**Overview of net spin moment per atom, Young's modulus and volume per atom in crystals that contain aluminium**

We ran PBEsol calculations in the unnamed plane-wave code for 7 crystals that contain aluminium, and the table shows the resulting net spin moment per atom, Young's modulus and volume per atom. The mean atomic mass column needs no calculation of its own, since the formula fixes it.

```
crystal           net moment per atom (μB)  Young's modulus (GPa)  volume per atom (Å³)  mean atomic mass (u)
Mn3AlCo4 (Im-3m)                     1.497                    301                 11.08                  53.4
AlFe2Sn (R-3m)                       0.090                    245                 13.03                  64.3
AlFe2Sn (P-3m1)                      0.117                    228                 13.06                  64.3
Al4Co3Ni (Im-3m)                     0.093                    225                 11.39                  42.9
Al4CoNi3 (Im-3m)                     0.100                    195                 11.63                  42.9
MnAl3Ni4 (Im-3m)                     0.480                    189                 11.68                  46.3
VAlN2 (P-4m2)                        0.404                    165                 10.81                  26.5
```

On the whole, Young's modulus and mean atomic mass rise together here: a higher Young's modulus usually comes with a higher mean atomic mass. The trend does not hold for Mn3AlCo4 and AlFe2Sn (P-3m1). Mn3AlCo4 has a higher Young's modulus than AlFe2Sn (P-3m1) (301 GPa and 228 GPa). Its mean atomic mass of 53.4 u is still lower than the 64.3 u of AlFe2Sn (P-3m1). AlFe2Sn (P-3m1) and Al4Co3Ni have nearly the same Young's modulus (228 GPa and 225 GPa), but their mean atomic masses clearly differ: 64.3 u against 42.9 u.